### Crystals of space group C222 that contain phosphorus: lattice parameter c, Poisson's ratio, transverse speed of sound and estimated Vickers hardness

The table below lists lattice parameter c, Poisson's ratio, transverse speed of sound and estimated Vickers hardness for 10 crystals of space group C222 that contain phosphorus, all calculated with MACE-MPA-0 in MACE.

```
crystal        c (Å)  Poisson's ratio  transverse speed of sound (km/s)  estimated Vickers hardness (GPa)
B6SbAsP4        4.67            0.303                               4.2                              10.8
Al3P2N          5.19            0.321                               4.1                               6.5
Al2B4P5N        4.59            0.285                               4.6                               9.1
Ga3In3As4P2     5.94            0.304                               2.4                               4.1
Al2B4PN5        4.08            0.269                               6.1                              17.9
Ga4B2SbAsP4     5.14            0.313                               2.6                               4.6
AlGa2In3As4P2   5.91            0.309                               2.4                               4.2
In3As2P         6.11            0.324                               2.1                               3.5
Al4Ga2SbAs4P    5.77            0.293                               2.9                               5.3
Al3In3As4P2     5.88            0.316                               2.6                               4.4
```

In most cases the crystal with the larger lattice parameter c has the lower estimated Vickers hardness. Compare B6SbAsP4 with Al2B4P5N: lattice parameter c is 4.67 Å and 4.59 Å, estimated Vickers hardness is 10.8 GPa and 9.1 GPa. So B6SbAsP4 has the larger lattice parameter c but the higher estimated Vickers hardness. Of all crystals in the table, In3As2P has the largest lattice parameter c (6.11 Å) and Al2B4PN5 the smallest lattice parameter c (4.08 Å). The 4 crystals that contain boron have a mean lattice parameter c of 4.62 Å. For the others the mean is 5.80 Å.